## Computed mean nearest-neighbour distance, density and formation energy of crystals that contain copper

MACE 0.3.16 calculations at the MACE-MPA-0 level provide the mean nearest-neighbour distance, density and formation energy listed here for 9 crystals that contain copper. Mean atomic masses in the table follow from the formulas and are not results of the calculations.

| crystal | structure | mean atomic mass (u) | mean nearest-neighbour distance (Å) | density (g/cm³) | formation energy (eV/atom) |
|---|---|---|---|---|---|
| CuCSN | P6_3mc | 30.4 | 1.48 | 2.82 | 0.085 |
| Cu2SeO5 | C2/m | 35.8 | 1.78 | 4.44 | −0.712 |
| Sc4Al3Cu | Im-3m | 40.5 | 2.91 | 3.56 | −0.398 |
| ScCuSn2O6 | Pmm2 | 44.2 | 2.05 | 5.79 | −1.841 |
| Al3Cu2Ru | Fmm2 | 51.5 | 2.44 | 6.18 | −0.188 |
| V13Cu3 | P4/mmm | 53.3 | 2.55 | 6.81 | 0.068 |
| Hf2InCuO6 | R3 | 63.1 | 2.07 | 8.20 | −2.605 |
| Fe2CuAuAs2 | P-4m2 | 87.0 | 2.48 | 9.59 | 0.188 |
| SmCuSn | P6_3mc | 110.9 | 2.82 | 8.05 | −0.608 |

No clear relation between mean nearest-neighbour distance and formation energy can be seen in this table. The highest formation energy in the table belongs to Fe2CuAuAs2 (0.188 eV/atom), the lowest to Hf2InCuO6 (−2.605 eV/atom).